### Calculated Young's modulus, elastic constant C12 and maximum zone-centre phonon frequency without LO shift of crystals that contain aluminium

We begin with a table of 9 crystals that contain aluminium, giving the Young's modulus, elastic constant C12 and maximum zone-centre phonon frequency without LO shift of each as calculated with PET-OMat-S in the program UPET.

```
crystal	structure	Young's modulus (GPa)	C12 (GPa)	max. phonon at Γ, no LO shift (cm⁻¹)
HfCrAlC	P6_3mc	251.99	69.54	623.73
AlCo6Mo	P4/mmm	247.48	149.77	336.75
MgAl4CoO8	F-43m	243.36	144.50	738.29
Ta6AlPt	Pm-3	196.07	102.80	283.86
AlB2Sb2As	P3m1	145.60	43.56	598.12
AlGa5As2P4	P3m1	99.92	35.06	430.27
AlCu2Ir	R3m	99.06	140.33	309.68
AlRu2O4	spinel	88.66	145.79	645.44
TiAl2	fluorite	42.58	68.37	324.50
```

The Young's modulus is highest for HfCrAlC (251.99 GPa) and lowest for TiAl2 (42.58 GPa). No clear tendency links the Young's moduli to the maximum zone-centre phonon frequencies without LO shift of these crystals. Although AlCo6Mo and MgAl4CoO8 share practically the same Young's modulus (247.48 GPa, 243.36 GPa), their maximum zone-centre phonon frequencies without LO shift of 336.75 cm⁻¹ and 738.29 cm⁻¹ are clearly apart.

Whether all of these crystals can actually be made is not something these calculations reveal, and some have so far existed only on paper.